Calculated gap between filled and empty levels, distance to the site's neighbours, maximum atomic spin moment and change in volume per atom of point defects in crystals that contain magnesium

Here the calculated gap between filled and empty levels, distance to the site's neighbours, maximum atomic spin moment and change in volume per atom are shown for 16 point defects in crystals that contain magnesium. The values come from HSE06 calculations carried out in the unnamed code.

| crystal | crystal structure | defect | gap between filled and empty levels (eV) | mean distance to neighbours (Å) | max. spin moment of an atom (μB) | change in volume (%) |
|---|---|---|---|---|---|---|
| Mg2V2O7 | C2/m | P-doped, cell of 33 atoms | 1.580 | 2.194 | 0.4 | 4.8 |
| MgSiN2 | Pna2_1 | Sb-doped, cell of 32 atoms | 1.190 | 2.397 | 0.2 | 3.6 |
| La2MgGeO6 | R-3 | Bi-doped, cell of 70 atoms | 1.362 | 2.141 | 0.2 | 3.0 |
| Mg2PN3 | Cmc2_1 | 6.25% Sb | 1.455 | 2.401 | 0.2 | 2.7 |
| Mg3BN3 | P6_3/mmc | Ge-doped, cell of 56 atoms | 1.158 | 1.751 | 0.2 | 1.6 |
| MgAl2O4 | Cmcm | Zn-doped, cell of 70 atoms | 1.260 | 2.048 | 0.6 | 0.9 |
| La2MgHfO6 | P2_1/c | 4.17% N | 2.316 | 2.333 | 0.7 | 0.6 |
| MgSnAsP | I2_12_12_1 | Ge-doped, cell of 32 atoms | 0.604 | 2.672 | 0.3 | 0.5 |
| Mg2GaCuSe4 | I-42m | As-doped, cell of 40 atoms | 0.868 | 2.505 | 0.3 | 0.2 |
| MgWO4 | P2/c | 25% Cu | 3.132 | 2.100 | 0.8 | 0.1 |
| MgSe | zinc blende | Mn-doped, cell of 54 atoms | 3.372 | 2.570 | 4.6 | 0.0 |
| Mg2AlAgS4 | I-42m | Fe-doped, cell of 64 atoms | 3.283 | 2.389 | 3.6 | -0.3 |
| MgGeP2 | I-42d | 10% Ag | 0.233 | 2.501 | 0.1 | -0.4 |
| MgTe | R3m | As-doped, cell of 42 atoms | 0.869 | 2.695 | 0.4 | -0.7 |
| Mg2C | antifluorite | Co-doped, cell of 48 atoms | 1.215 | 2.310 | 2.5 | -0.7 |
| MgSiO3 | C2/c | B-doped, cell of 40 atoms | 2.446 | 1.495 | 0.7 | -2.2 |

The maximum atomic spin moment mostly follows the gap between filled and empty levels, so that a larger gap between filled and empty levels tends to come with a larger maximum atomic spin moment. One exception is Bi-doped La2MgGeO6 compared with As-doped MgTe: its gap between filled and empty levels is larger, 1.362 eV against 0.869 eV, but its maximum atomic spin moment of 0.2 μB is smaller than the 0.4 μB of As-doped MgTe.